The table below lists the elastic constant C33 and Grüneisen parameter of 7 crystals of space group R-3c, calculated with PET-OMAD-S in UPET. The column with the mean atomic mass is derived from the formula, not from the calculated results.

```
crystal	C33 (GPa)	Grüneisen parameter at 300 K	mean atomic mass (u)
Al2O3	443	1.325	20
GaBO3	280	1.291	26
Rh2O3	305	1.283	51
Al2S3	174	1.227	30
CdCO3	99	1.211	34
AlCl3	108	1.163	33
AlF3	159	0.737	21
```

- The smallest Grüneisen parameter is obtained for AlF3 (0.737) and the largest Grüneisen parameter for Al2O3 (1.325).
- A larger Grüneisen parameter mostly goes together with a higher elastic constant C33 in this table.
- A counterexample is given by CdCO3 and AlF3. Although CdCO3 has the larger Grüneisen parameter (1.211 against 0.737), a lower elastic constant C33 is obtained for it (99 GPa against 159 GPa).
- The mean Grüneisen parameter is 1.277 for the 4 crystals that contain oxygen and 1.042 for all others in the table.